Aluminium-doped crystals: maximum gap near the Fermi level and substitution energy

Calculations with PBEsol in GPAW gave the maximum gap near the Fermi level and substitution energy shown here for 10 aluminium-doped crystals.

```
crystal	crystal structure	defect	max. gap near the Fermi level (eV)	substitution energy (eV)
Sr2ZnN2	I4/mmm	Al-doped, cell of 25 atoms	0.2	-0.28
Si3Ge2	C2/m	Al-doped, cell of 30 atoms	0.3	0.46
ZnCo2S4	spinel	Al-doped, cell of 28 atoms	0.3	-0.35
Cd2SeS	R3m	Al-doped, −3% biaxial strain in the (0001) plane, cell of 28 atoms	0.7	-0.13
Zn3SeS2	R3	Al-doped, cell of 24 atoms	1.6	1.13
Ga2S3	P6_1	Al-doped, cell of 30 atoms	1.8	-0.94
SiC	P6_3mc	Al-doped, cell of 32 atoms	1.9	1.79
ZnS	R3m	Al-doped, cell of 30 atoms	2.0	1.16
Mg5ZnO6	C2/m	Al-doped, cell of 24 atoms	3.2	2.17
TiO2	I4_1/amd	Al-doped, +2.4% biaxial strain in the (001) plane, cell of 24 atoms	3.2	3.30
```

A larger maximum gap near the Fermi level mostly goes with a higher substitution energy in this set. An exception is Al-doped Ga2S3: its maximum gap near the Fermi level is larger than that of Al-doped Si3Ge2 (1.8 eV against 0.3 eV), but its substitution energy is lower (-0.94 eV against 0.46 eV).